Values of band gap and maximum zone-centre phonon frequency without LO shift in crystals that contain calcium

Here are 9 crystals that contain calcium with their band gap and maximum zone-centre phonon frequency without LO shift. The values were calculated with PBEsol, using VASP 6.6.1. The mean atomic mass is not a result of the calculations. It follows directly from the formula.

```
crystal	mean atomic mass (u)	band gap (eV)	max. phonon at Γ, no LO shift (cm⁻¹)
Ca3MgO4 (Pmmm)	26	3.82	524.8
CaBr2 (fluorite)	67	3.69	127.7
CsCaH3 (cubic perovskite)	35	2.87	1046.1
Ca2AsCl (P3m1)	48	1.68	250.4
CaCdAsI (Pmm2)	89	1.03	238.2
CaAl2C2 (P-3m1)	24	0.75	594.3
SrCaPI (Pmm2)	71	0.67	297.4
CaCoF4 (Cmmm)	29	0.19	478.7
Ca2MgPd2 (Immm)	63	0.00	289.6
```

CsCaH3 has the highest maximum zone-centre phonon frequency without LO shift in the table, at 1046.1 cm⁻¹. The lowest maximum zone-centre phonon frequency without LO shift belongs to CaBr2, at 127.7 cm⁻¹. As a rough guide, the crystals whose mean atomic mass is higher are mostly the ones whose maximum zone-centre phonon frequency without LO shift is lower. Compare CsCaH3 with Ca3MgO4: the mean atomic mass is 35 u for CsCaH3 and 26 u for Ca3MgO4, so CsCaH3 has the higher mean atomic mass. Even so, its maximum zone-centre phonon frequency without LO shift of 1046.1 cm⁻¹ is higher than the 524.8 cm⁻¹ of Ca3MgO4.